Computed band gaps for crystals of space group P3m1

Calculations with G0W0@r2SCAN in VASP 6.6.1 supply the band gaps of 10 crystals of space group P3m1, which the following table sets side by side. Before these calculations, PBEsol relaxes the crystal structures. Unlike the other columns, the mean atomic mass needs no calculation beyond the formula itself.

```json
[
  {"crystal": "AlBN2", "mean atomic mass (u)": 16.45, "band gap (eV)": 5.8},
  {"crystal": "GaBN2", "mean atomic mass (u)": 27.14, "band gap (eV)": 5.0},
  {"crystal": "MgZnS2", "mean atomic mass (u)": 38.45, "band gap (eV)": 4.2},
  {"crystal": "ZnBeTeSe", "mean atomic mass (u)": 70.24, "band gap (eV)": 2.8},
  {"crystal": "CdZnS2", "mean atomic mass (u)": 60.48, "band gap (eV)": 2.7},
  {"crystal": "BeCdTeSe", "mean atomic mass (u)": 82.00, "band gap (eV)": 2.5},
  {"crystal": "MgCdTeSe", "mean atomic mass (u)": 85.82, "band gap (eV)": 2.2},
  {"crystal": "ZnCdTeSe", "mean atomic mass (u)": 96.09, "band gap (eV)": 1.8},
  {"crystal": "InBN2", "mean atomic mass (u)": 38.41, "band gap (eV)": 1.8},
  {"crystal": "ZnHgSeS", "mean atomic mass (u)": 94.25, "band gap (eV)": 1.2}
]
```

Crystals with a larger band gap mostly have a lower mean atomic mass. Compare ZnBeTeSe with InBN2. The band gap is larger for ZnBeTeSe, 2.8 eV against 1.8 eV, and still the mean atomic mass of ZnBeTeSe is higher: 70.24 u against 38.41 u.